For 10 crystals with the fcc structure, the lattice parameter a, Fermi velocity and density below were calculated with PBE+rVV10L in VASP 6.6.1.

```
crystal  a (Å)  mean Fermi velocity (×10⁵ m/s)  density (g/cm³)
Ti       4.095                             3.4              4.6
Ge       4.277                            15.5              6.2
Fe       3.469                             3.8              8.9
Ni       3.502                             2.8              9.1
Mo       3.989                             5.4             10.0
Ag       4.112                            14.0             10.3
Bi       4.998                            12.5             11.1
Pd       3.920                             2.8             11.7
Ru       3.799                             6.7             12.2
Au       4.134                            13.3             18.5
```

The lattice parameter a ranges from 3.469 Å for Fe to 4.998 Å for Bi. As a rule, a higher Fermi velocity goes with a larger lattice parameter a in this table. Ru runs against this: its Fermi velocity is higher than that of Ti (6.7 ×10⁵ m/s against 3.4 ×10⁵ m/s), but its lattice parameter a is smaller (3.799 Å against 4.095 Å).